The table below lists 8 films with (11-20) faces with their surface energy, ionisation energy and minimum direct gap. All values were calculated with PBE in Quantum ESPRESSO 7.5.

| crystal | crystal structure | film | surface energy (J/m²) | ionisation energy (eV) | minimum direct gap (eV) |
|---|---|---|---|---|---|
| NaBiF4(11-20) | R-3m | 6.2 Å | 0.31 | 6.48 | 3.83 |
| CsK3Cl4(11-20) | R-3m | 9.2 Å | 0.21 | 5.72 | 4.29 |
| HgCdTe2(11-20) | P3m1 | 4.7 Å | 0.10 | 5.38 | 1.84 |
| MgBeO2(11-20) | P3m1 | 9.1 Å | 0.51 | 5.38 | 3.52 |
| AlIn2As3(11-20) | P3m1 | 4.3 Å | 0.40 | 5.30 | 1.76 |
| Al2SbAs(11-20) | R3m | 8.5 Å | 0.54 | 5.05 | 1.32 |
| CdSnTe3(11-20) | R3m | 4.4 Å | 0.02 | 5.03 | 1.17 |
| YAlN2(11-20) | R3m | 3.4 Å | 0.83 | 3.27 | 1.46 |

The highest ionisation energy in the table belongs to NaBiF4(11-20) (6.48 eV). The lowest ionisation energy belongs to YAlN2(11-20) (3.27 eV). If you compare pairs of crystals, the one with the larger minimum direct gap mostly also has the higher ionisation energy. Not every pair follows this. For CsK3Cl4(11-20) the minimum direct gap is 4.29 eV and the ionisation energy is 5.72 eV. For NaBiF4(11-20) they are 3.83 eV and 6.48 eV. So the larger minimum direct gap here comes with the lower ionisation energy.